Calculated band gap and effective electron mass for 11 crystals that contain oxygen. Method: LAK. Code: VASP 6.6.1. Structures were relaxed beforehand with a different method, PBEsol.

```
crystal            structure  band gap (eV)  electron mass (mₑ)
ZrHfO4                 P-4m2          4.991               0.929
Mg2HfSnO6                 R3          4.419               0.427
Sr2ZrSnO6               P4/m          4.413               0.465
Mg2GeSnO6                 R3          4.224               0.336
LiHf2BiO6                 R3          3.668               0.612
CaZrMoO6                P312          3.112               2.157
HfTiSnPbO6             F-43m          2.672               0.874
SnPbO3      cubic perovskite          2.630               0.283
Cu4SO                  P-43m          1.581               0.216
MgZnCd4O6                 Cm          0.897               0.176
AlCuW2O8                  P2          0.859               2.255
```

In this table, band gap does not track effective electron mass in any visible way. Split the table. The 3 crystals that contain zirconium have a mean band gap of 4.172 eV. The remaining ones have 2.619 eV.

A calculation like this does not prove a crystal can be made. Some entries here are paper crystals only.